**A look at volume per atom, band gap and density in crystals that contain oxygen**

For 8 crystals that contain oxygen, the volume per atom, band gap and density listed here come from calculations with LDA, carried out in SIESTA 5.4.2. The mean atomic mass does not come from the calculations at all but simply from the composition in the formula.

```
crystal,volume per atom (Å³),band gap (eV),mean atomic mass (u),density (g/cm³)
Si3SnO8 (C2/m),8.693,3.245,28,5.269
AlGaO3 (Cm),9.729,3.377,29,4.940
Al2Cd3O6 (R3m),12.141,0.000,44,6.058
Sr2LiAuO4 (P4/mmm),13.223,1.169,55,6.956
ReW2O9 (Cmmm),13.276,0.000,58,7.274
LiZr2BiO6 (C2/m),13.442,2.462,49,6.107
Al3GaPb2O8 (P1),13.842,3.576,50,5.939
ZnSn3O4 (P4mm),16.301,0.344,61,6.182
```

The density and the band gap tend to pull in opposite directions: where the density is higher, the band gap is usually smaller. The trend does not always hold. Sr2LiAuO4 has a higher density than Al2Cd3O6 (6.956 g/cm³ against 6.058 g/cm³), yet its band gap is larger: 1.169 eV compared with 0.000 eV.